## Computed density of states near the Fermi level, surface energy and net spin moment per atom for films with (001) faces

The table below lists the density of states near the Fermi level, surface energy and net spin moment per atom of 7 films with (001) faces, all calculated with PBE in VASP 6.6.1.

```
crystal       crystal structure    film  DOS within 0.2 eV of the Fermi level (states/eV per atom)  surface energy (J/m²)  net moment per atom (μB)
Ni(001)                     fcc  19.3 Å                                                       1.73                   2.22                       0.6
MnFe6(001)                 C2/m   5.6 Å                                                       1.72                   2.85                       2.4
Fe(001)                     bcc  18.5 Å                                                       1.06                   2.52                       2.4
Fe2Ni(001)               I4/mmm   5.5 Å                                                       1.02                   2.48                       2.1
Ti2FeS4(001)               C2/m   5.3 Å                                                       0.92                   0.41                       0.4
LiFeO2(001)            I4_1/amd   8.4 Å                                                       0.46                   0.50                       1.0
Cr3Se4(001)                C2/m  17.2 Å                                                       0.38                   1.02                       1.4
```

As a loose trend, the net spin moment per atom is larger in those crystals whose surface energy is higher. The comparison of Ni(001) with LiFeO2(001) goes against the trend. With 2.22 J/m² to 0.50 J/m², Ni(001) has the higher surface energy, but with 0.6 μB to 1.0 μB, its net spin moment per atom is the smaller of the two.